### Data set: mean nearest-neighbour distance, electron affinity and minimum direct gap of films with (110) faces

This table lists the mean nearest-neighbour distance, electron affinity and minimum direct gap of 16 films with (110) faces. We calculate all values with PBE in the unnamed code.

```
crystal,crystal structure,film,mean nearest-neighbour distance (Å),electron affinity (eV),minimum direct gap (eV)
TiO2(110),C2/m,3.6 Å,1.8199,4.31,3.20
Si2GeC(110),Pmc2_1,9.0 Å,1.9901,4.25,0.91
BAs(110),zinc blende,15.3 Å,2.0598,4.78,1.44
MgO(110),rock salt,14.9 Å,2.0786,2.53,2.12
NbN(110),I4_1md,5.1 Å,2.1230,2.84,0.30
Sc3InN4(110),P4/mmm,9.1 Å,2.2070,2.84,1.09
AgGaS2(110),I-42d,4.1 Å,2.2857,3.86,2.61
AlP(110),zinc blende,7.7 Å,2.3463,4.35,1.81
AlCuSe2(110),I-42d,4.0 Å,2.3560,3.33,2.55
HfPtSe2S2(110),Imm2,5.3 Å,2.4226,5.27,0.33
AlAgSe2(110),I-42d,6.4 Å,2.4244,4.32,1.59
LiZnP(110),half-Heusler,18.3 Å,2.4590,2.92,1.36
SnSeS(110),Imma,5.4 Å,2.5447,4.80,1.01
CaMgGe(110),half-Heusler,9.6 Å,2.8439,2.96,0.74
Rb2Se(110),antifluorite,5.7 Å,3.3597,1.59,1.61
CsAu(110),CsCl type,6.2 Å,3.6460,2.01,1.96
```

We see no clear link between the mean nearest-neighbour distance and the electron affinity across this table. The mean nearest-neighbour distance ranges from 1.8199 Å for TiO2(110) to 3.6460 Å for CsAu(110). HfPtSe2S2(110) and LiZnP(110) match closely in mean nearest-neighbour distance (2.4226 Å against 2.4590 Å) and still differ clearly in electron affinity (5.27 eV against 2.92 eV).